**Results for crystals of two elements: basal-plane product of resistivity and mean free path and minimum optical phonon frequency**

The following table presents the basal-plane product of resistivity and mean free path and minimum optical phonon frequency of 14 crystals of two elements, as calculated with r2SCAN using the unnamed plane-wave code.

| crystal | structure | basal-plane product of resistivity and mean free path (×10⁻¹⁶ Ω m²) | min. optical phonon at Γ (cm⁻¹) |
|---|---|---|---|
| NiCu | P4/mmm | 5.772 | 196.7 |
| IrRu5 | R32 | 5.942 | 156.2 |
| MgRu | WC type | 6.865 | 153.8 |
| AgPt | R-3m | 7.295 | 71.7 |
| AuPt | R-3m | 7.333 | 62.7 |
| NbMo3 | P4/mmm | 7.757 | 166.8 |
| ZnPt | WC type | 7.963 | 121.6 |
| NbW2 | CdI2 type | 8.329 | 157.8 |
| Ta2Mo3 | R-3m | 9.188 | 153.8 |
| Au5Sn | R32 | 11.233 | 33.8 |
| Zr2Ni | I4/mcm | 13.328 | 122.8 |
| MoC | WC type | 16.004 | 514.6 |
| CsO2 | I4/mmm | 23.943 | 134.0 |
| CaSi2 | R-3m | 50.614 | 169.7 |

The values of the basal-plane product of resistivity and mean free path span the interval between 5.772 ×10⁻¹⁶ Ω m², found for NiCu, and 50.614 ×10⁻¹⁶ Ω m², found for CaSi2. In the present set, the minimum optical phonon frequency offers no clear indication of the basal-plane product of resistivity and mean free path.